Below are the density and mean nearest-neighbour distance of 10 crystals of space group R-3m. They come from PBE+D3(BJ) calculations in Quantum ESPRESSO. The mean atomic mass is not a calculated result. It follows from the formula.

| crystal | density (g/cm³) | mean nearest-neighbour distance (Å) | mean atomic mass (u) |
|---|---|---|---|
| Bi4Se3 | 8.58 | 2.96 | 153 |
| Bi2Te2Se | 7.92 | 3.06 | 150 |
| Bi2Te2S | 7.69 | 3.01 | 141 |
| Bi2TeI | 7.68 | 3.10 | 168 |
| Sb2Te3 | 6.62 | 3.04 | 125 |
| Sb2Se3 | 6.08 | 2.84 | 96 |
| La2Se3 | 5.37 | 2.93 | 103 |
| Sb2S3 | 4.78 | 2.71 | 68 |
| Al2SbP | 4.50 | 2.60 | 52 |
| Al2PN | 3.51 | 2.21 | 25 |

- The largest mean nearest-neighbour distance in the table belongs to Bi2TeI (3.10 Å). The smallest mean nearest-neighbour distance belongs to Al2PN (2.21 Å).
- A trend links the two properties. When the mean atomic mass is higher, the mean nearest-neighbour distance is usually larger as well.
- Compare Bi4Se3 with Sb2Te3. The mean atomic mass of Bi4Se3 is higher, at 153 u against 125 u. But its mean nearest-neighbour distance is smaller, at 2.96 Å against 3.04 Å.
- Consider Sb2S3 2.71 Å, Sb2Se3 2.84 Å, Sb2Te3 3.04 Å. Here one element is replaced by the next one down its group. Each step raises the mean nearest-neighbour distance.